A table of minimum optical phonon frequency and density for crystals of four elements

For each of 8 crystals of four elements, the table shows the minimum optical phonon frequency and density. These are calculated values (PBE, SIESTA).

```json
[
  {"crystal": "AlIn2AsP2", "structure": "P3m1", "min. optical phonon at Γ (cm⁻¹)": 46.78, "density (g/cm³)": 4.2},
  {"crystal": "LiLaMo2O8", "structure": "I-4", "min. optical phonon at Γ (cm⁻¹)": -146.99, "density (g/cm³)": 4.7},
  {"crystal": "BaGaSnH", "structure": "P3m1", "min. optical phonon at Γ (cm⁻¹)": 89.84, "density (g/cm³)": 5.4},
  {"crystal": "HfSi2SnO8", "structure": "I-4m2", "min. optical phonon at Γ (cm⁻¹)": 119.56, "density (g/cm³)": 6.0},
  {"crystal": "ZnHgTeS", "structure": "Pmm2", "min. optical phonon at Γ (cm⁻¹)": 24.65, "density (g/cm³)": 6.5},
  {"crystal": "ZnFeCoSi", "structure": "F-43m", "min. optical phonon at Γ (cm⁻¹)": 182.84, "density (g/cm³)": 7.1},
  {"crystal": "NbMoCN", "structure": "P3m1", "min. optical phonon at Γ (cm⁻¹)": 195.79, "density (g/cm³)": 8.2},
  {"crystal": "TiAlIrRu", "structure": "P4mm", "min. optical phonon at Γ (cm⁻¹)": 138.00, "density (g/cm³)": 10.7}
]
```

The highest density belongs to TiAlIrRu (10.7 g/cm³), the lowest density to AlIn2AsP2 (4.2 g/cm³). Ordering the crystals by rising density puts them roughly in order of rising minimum optical phonon frequency too. ZnHgTeS and BaGaSnH are an exception. ZnHgTeS has a higher density than BaGaSnH (6.5 g/cm³ and 5.4 g/cm³), but a lower minimum optical phonon frequency (24.65 cm⁻¹ and 89.84 cm⁻¹).

A negative frequency in this table stands for an imaginary one. It means the structure is not stable in this form.